This table brings together the volume per atom, density of states near the Fermi level and density of 8 crystals of space group Imm2 that contain carbon. The numbers come from calculations with r2SCAN+rVV10 in VASP 6.6.1. The mean atomic mass listed for each crystal is fixed by its formula and is not an outcome of the calculations.

```
crystal     volume per atom (Å³)  DOS within 0.2 eV of the Fermi level (states/eV per atom)  mean atomic mass (u)  density (g/cm³)
SnC3                        10.6                                                        0.2                    39            6.081
HfSi4Ge2C3                  14.5                                                        0.2                    47            5.389
ZrSi4Ge2C3                  14.7                                                        0.2                    38            4.360
Si4Ge2SnC3                  16.0                                                        0.1                    41            4.285
Si4Ge2PbC3                  16.1                                                        0.1                    50            5.160
Ge3C                        16.9                                                        0.1                    57            5.659
SiGe8C                      20.1                                                        0.1                    62            5.133
SiSn8C                      29.0                                                        0.2                    99            5.664
```

The largest volume per atom belongs to SiSn8C and the smallest volume per atom to SnC3, with 29.0 Å³ and 10.6 Å³ respectively. As a rule, though not without exceptions, a crystal with a higher mean atomic mass in this table also has a larger volume per atom. Compare SnC3 with ZrSi4Ge2C3: the mean atomic mass is higher for SnC3 (39 u against 38 u), while the volume per atom is smaller (10.6 Å³ against 14.7 Å³).